**Crystals with the cubic perovskite structure that contain hydrogen: Poisson's ratio, lattice parameter a, longitudinal speed of sound and density**

For 6 crystals with the cubic perovskite structure that contain hydrogen we compute the Poisson's ratio, lattice parameter a, longitudinal speed of sound and density with PET-OMat-S, using UPET 0.3.1, and collect the results in the table below.

```
crystal,Poisson's ratio,a (Å),longitudinal speed of sound (km/s),density (g/cm³)
KVH3,0.2128,3.9231,6.015,2.6
KTiH3,0.2317,4.0087,5.823,2.3
KCuH3,0.2094,3.7238,5.708,3.4
KNbH3,0.2121,4.0565,5.586,3.4
SrCuH3,0.2430,3.7626,5.002,4.8
SrAuH3,0.3551,3.9654,3.695,7.7
```

The density and the longitudinal speed of sound largely run against each other: where the density is higher, the longitudinal speed of sound is usually lower. Compare KVH3 with KTiH3. The density of KVH3 is higher (2.6 g/cm³ against 2.3 g/cm³), while its longitudinal speed of sound is higher (6.015 km/s against 5.823 km/s). SrAuH3 shows the highest density in the table (7.7 g/cm³), while KTiH3 shows the lowest (2.3 g/cm³).